Listed here are the work function and net spin moment per atom of 13 sheets that contain manganese. Each value was computed with rev-vdW-DF2 in VASP.

```
crystal            form  work function (eV)  net moment per atom (μB)
MnOF       single layer               6.713                     1.333
MnGe2S4    single layer               5.772                     0.385
MnSeS          2 layers               5.532                     0.892
MnPS3      single layer               5.397                     1.000
MnNiP2S6       2 layers               5.365                     0.699
MnFeP2S6       2 layers               5.322                     0.795
MnGe2Se4   single layer               5.305                     0.402
MnPSe3     single layer               5.027                     0.912
MnBi2P2I2  single layer               4.897                     0.709
MnGe2Te4   single layer               4.852                     0.405
MnCrP2S6       2 layers               4.679                     0.700
MnFeSe2        4 layers               4.601                     0.663
MnFeTe2    single layer               4.586                     0.956
```

At 1.333 μB, the net spin moment per atom of MnOF is the largest here. The net spin moment per atom of MnGe2S4, 0.385 μB, is the smallest. No clear link between work function and net spin moment per atom appears in these data. Of these crystals, 3 contain germanium. Their mean net spin moment per atom is 0.397 μB, against 0.866 μB for the others.